Listed here are 13 gallium-doped crystals that contain arsenic together with their distance to the site's neighbours, change in volume per atom and maximum gap near the Fermi level. All values were obtained from PBEsol calculations carried out in VASP 6.6.1.

```json
[
  {"crystal": "AlInAsP", "crystal structure": "Pmm2", "defect": "Ga-doped, cell of 24 atoms", "mean distance to neighbours (Å)": 2.405, "change in volume (%)": 0.0, "max. gap near the Fermi level (eV)": 0.6},
  {"crystal": "Al2AsP", "crystal structure": "Cm", "defect": "Ga-doped, −3.6% biaxial strain in the (11-20) plane, cell of 36 atoms", "mean distance to neighbours (Å)": 2.372, "change in volume (%)": -0.1, "max. gap near the Fermi level (eV)": 0.7},
  {"crystal": "Al3AsP2", "crystal structure": "P3m1", "defect": "Ga-doped, cell of 24 atoms", "mean distance to neighbours (Å)": 2.380, "change in volume (%)": -0.1, "max. gap near the Fermi level (eV)": 1.3},
  {"crystal": "Al5As2P3", "crystal structure": "R3m", "defect": "Ga-doped, cell of 30 atoms", "mean distance to neighbours (Å)": 2.410, "change in volume (%)": -0.1, "max. gap near the Fermi level (eV)": 1.2},
  {"crystal": "Al8BiAs7", "crystal structure": "Pmm2", "defect": "Ga-doped, cell of 32 atoms", "mean distance to neighbours (Å)": 2.490, "change in volume (%)": 0.0, "max. gap near the Fermi level (eV)": 0.5},
  {"crystal": "Al7Sb3As4", "crystal structure": "R3m", "defect": "Ga-doped, cell of 42 atoms", "mean distance to neighbours (Å)": 2.506, "change in volume (%)": 0.0, "max. gap near the Fermi level (eV)": 0.4},
  {"crystal": "AlCdAsSe", "crystal structure": "R3m", "defect": "Ga-doped, cell of 28 atoms", "mean distance to neighbours (Å)": 2.475, "change in volume (%)": 0.0, "max. gap near the Fermi level (eV)": 0.9},
  {"crystal": "AlInAs2", "crystal structure": "R3m", "defect": "Ga-doped, cell of 32 atoms", "mean distance to neighbours (Å)": 2.504, "change in volume (%)": -0.1, "max. gap near the Fermi level (eV)": 0.3},
  {"crystal": "Mg2HfSiAs4", "crystal structure": "I-4", "defect": "Ga-doped, cell of 32 atoms", "mean distance to neighbours (Å)": 2.454, "change in volume (%)": 0.6, "max. gap near the Fermi level (eV)": 0.8},
  {"crystal": "BAs", "crystal structure": "zinc blende", "defect": "Ga-doped, cell of 32 atoms", "mean distance to neighbours (Å)": 2.315, "change in volume (%)": 3.6, "max. gap near the Fermi level (eV)": 1.0},
  {"crystal": "Al2InSbAs2", "crystal structure": "Imm2", "defect": "Ga-doped, cell of 30 atoms", "mean distance to neighbours (Å)": 2.496, "change in volume (%)": 0.0, "max. gap near the Fermi level (eV)": 0.4},
  {"crystal": "Al2In3As4P", "crystal structure": "R3m", "defect": "Ga-doped, cell of 30 atoms", "mean distance to neighbours (Å)": 2.498, "change in volume (%)": 0.0, "max. gap near the Fermi level (eV)": 0.3},
  {"crystal": "Al6As5P", "crystal structure": "Cm", "defect": "Ga-doped, cell of 36 atoms", "mean distance to neighbours (Å)": 2.443, "change in volume (%)": -0.1, "max. gap near the Fermi level (eV)": 1.3}
]
```

The maximum gap near the Fermi level of Ga-doped AlInAsP is 0.6 eV, that of Ga-doped Al5As2P3 is 1.2 eV, even though their distance to the site's neighbours is nearly identical (2.405 Å and 2.410 Å). Crystals with a larger distance to the site's neighbours generally have a smaller maximum gap near the Fermi level. Against this tendency, the maximum gap near the Fermi level of Ga-doped Al6As5P is larger than that of Ga-doped Al2AsP, 1.3 eV as opposed to 0.7 eV, even though Ga-doped Al6As5P has the larger distance to the site's neighbours of the two (2.443 Å as opposed to 2.372 Å). Ga-doped AlCdAsSe likewise departs from the trend. Its distance to the site's neighbours (2.475 Å) is larger than that of Ga-doped AlInAsP (2.405 Å), while its maximum gap near the Fermi level, at 0.9 eV, is larger than the 0.6 eV of Ga-doped AlInAsP. Averaged over the 4 crystals that contain indium, the maximum gap near the Fermi level is 0.4 eV. The remaining crystals give a mean of 0.9 eV.